**Computed gap between filled and empty levels, substitution energy, distance to the site's neighbours and change in volume per atom for point defects in crystals that contain oxygen**

Calculations with PBEsol in the unnamed plane-wave code supply the gap between filled and empty levels, substitution energy, distance to the site's neighbours and change in volume per atom of 14 point defects in crystals that contain oxygen, which the following table sets side by side.

| crystal | crystal structure | defect | gap between filled and empty levels (eV) | substitution energy (eV) | mean distance to neighbours (Å) | change in volume (%) |
|---|---|---|---|---|---|---|
| BaSrTi2O6 | R3m | As-doped, cell of 30 atoms | 0.00 | 7.6 | 2.43 | 6.1 |
| Mg3ZnO4 | R-3m | H-doped, cell of 32 atoms | 0.00 | 6.2 | 2.19 | 1.7 |
| Cr2O3 | R-3c | P-doped, cell of 40 atoms | 0.31 | 6.1 | 2.17 | 2.5 |
| Ba2CaWO6 | I4/m | K-doped, cell of 30 atoms | 0.00 | 4.4 | 3.00 | 0.3 |
| ZrO2 | rutile | La-doped, cell of 24 atoms | 0.00 | 3.3 | 2.33 | 4.4 |
| AlGaO3 | R32 | Ce-doped, cell of 40 atoms | 0.00 | 1.9 | 2.32 | 4.5 |
| ScGa2InO6 | R3 | Al-doped, cell of 40 atoms | 2.76 | 1.6 | 1.98 | -1.8 |
| ZnO | zinc blende | Cd-doped, cell of 32 atoms | 0.49 | 1.1 | 2.16 | 2.0 |
| YCuO2 | R-3m | La-doped, cell of 28 atoms | 2.55 | 0.6 | 2.40 | 2.4 |
| SrHfO3 | I4/mcm | Zr-doped, cell of 40 atoms | 4.03 | 0.2 | 2.08 | 0.2 |
| InBiO3 | R3c | Ga-doped, cell of 40 atoms | 2.98 | -0.5 | 2.05 | -1.8 |
| MoPbO4 | I4_1/a | W-doped, cell of 24 atoms | 2.60 | -0.6 | 1.79 | 0.2 |
| SrO2 | Cmcm | Sc-doped, cell of 48 atoms | 0.52 | -1.1 | 2.29 | -4.5 |
| Ag2O3 | Fdd2 | In-doped, cell of 30 atoms | 0.42 | -3.4 | 2.15 | 0.6 |

The highest substitution energy belongs to As-doped BaSrTi2O6 (7.6 eV) and the lowest to In-doped Ag2O3 (-3.4 eV). Where the substitution energy is higher, the gap between filled and empty levels tends to be smaller. Compare Al-doped ScGa2InO6 with In-doped Ag2O3. The substitution energy is higher for Al-doped ScGa2InO6, 1.6 eV against -3.4 eV, and still the gap between filled and empty levels of Al-doped ScGa2InO6 is larger: 2.76 eV against 0.42 eV.

All defects here carry no charge, and their energies assume that atoms are exchanged with the pure elements.